This table gives 17 point defects in crystals that contain arsenic and their defect formation energy, outward shift of the neighbours and maximum shift of a host atom. All values come from MACE-MPA-0 calculations run in MACE.

| crystal | crystal structure | defect | defect formation energy (eV) | mean outward shift of neighbours (Å) | max. shift of a host atom (Å) |
|---|---|---|---|---|---|
| Ga5As2P3 | R3m | As vacancy (site 2 of 2), cell of 29 atoms | 2.456 | -0.45 | 0.50 |
| ScAsO4 | I4_1/amd | As vacancy, cell of 35 atoms | 7.496 | -0.41 | 1.49 |
| Ga4AsP3 | Amm2 | P vacancy (site 2 of 2), cell of 31 atoms | 2.764 | -0.35 | 0.51 |
| InBiSbAs | R3m | As-on-Bi antisite, cell of 28 atoms | 0.111 | -0.23 | 0.29 |
| Al2SbAs | R3m | Al-on-Sb antisite, cell of 28 atoms | 1.653 | -0.07 | 0.11 |
| GaInAs2 | R3m | As-on-In antisite (site 2 of 2), cell of 32 atoms | 1.278 | -0.05 | 0.07 |
| AlGa3As2P2 | P3m1 | Ga-on-As antisite (site 2 of 2), cell of 32 atoms | 1.368 | 0.00 | 0.07 |
| TiWAs2 | Imm2 | As vacancy (next to 2 Ti and 4 W), +1% biaxial strain in the (010) plane, cell of 35 atoms | 2.975 | 0.01 | 0.04 |
| GaAlAs2 | P3m1 | Ga-on-As antisite (site 6 of 8), cell of 48 atoms | 1.533 | 0.02 | 0.03 |
| Ga6AsP5 | P3m1 | Ga-on-P antisite (site 3 of 5), cell of 36 atoms | 1.525 | 0.04 | 0.04 |
| Al3As2P | Imm2 | As-on-P antisite, cell of 30 atoms | 0.343 | 0.07 | 0.07 |
| Al6SbAs5 | P3m1 | As-on-Al antisite (site 4 of 6), cell of 48 atoms | 1.908 | 0.08 | 0.08 |
| KMgAs | Pmmn | Mg vacancy, −3% biaxial strain in the (100) plane, cell of 23 atoms | 2.572 | 0.15 | 0.21 |
| Bi3As5 | R3m | Bi-on-As antisite (next to 3 Bi), cell of 32 atoms | 0.528 | 0.17 | 0.17 |
| GeSnAsP | Cm | Sn-on-P antisite, cell of 36 atoms | 0.296 | 0.19 | 0.39 |
| Ga2SbAs | P3m1 | Sb-on-Ga antisite (next to 1 As and 3 Sb), cell of 36 atoms | 1.223 | 0.19 | 0.20 |
| CaBe2As2 | P-3m1 | As vacancy, cell of 44 atoms | 3.486 | 0.28 | 0.30 |

In this table, the outward shift of the neighbours and the defect formation energy show no clear relation. The As vacancy in ScAsO4 has the highest defect formation energy in the table (7.496 eV). The lowest belongs to the As-on-Bi antisite in InBiSbAs (0.111 eV).